The table below lists the change in volume per atom and distance to the site's neighbours of 14 point defects in crystals that contain rhenium, all calculated with PBEsol in the unnamed plane-wave code.

```
crystal     crystal structure                                              defect  change in volume (%)  mean distance to neighbours (Å)
CrReO4                  P-43m                                             6.25% N                 −1.11                           1.8131
Re                        hcp                          Fe-doped, cell of 36 atoms                 −0.78                           2.6951
ReWO6                    Pmma                                            8.33% As                  4.27                           2.2948
ReO3                   P6_322  16.7% Nb, +1.5% biaxial strain in the (0001) plane                  1.43                           1.9724
Sr2VReO6                Fm-3m                                             16.7% N                 −0.07                           1.8535
Re3SnTe4S4                R3m                           P-doped, cell of 48 atoms                  0.02                           2.3778
Re3MoTe4S4                R3m                          Bi-doped, cell of 48 atoms                  3.90                           2.7428
ZrReSi                  P-62m                          Sc-doped, cell of 27 atoms                 −0.18                           2.8474
ReMoTe2S2                Imm2                          Cl-doped, cell of 24 atoms                 −0.10                           2.3742
ReW6                     C2/m                                             4.17% V                 −0.60                           2.6916
TiReSi                  P-62m                          Ag-doped, cell of 27 atoms                  0.93                           2.4889
ThReB4                   Cmmm                          Fe-doped, cell of 24 atoms                 −1.52                           2.3951
Fe3Re                P6_3/mmc                                            16.7% Cd                  1.90                           2.5759
Re3MoO12               P4/mmm                           F-doped, cell of 32 atoms                  0.48                           1.9763
```

The values give no clear sign that the distance to the site's neighbours depends on the change in volume per atom here. The 5 crystals that contain oxygen have a mean distance to the site's neighbours of 1.9820 Å, while the remaining ones average 2.5765 Å.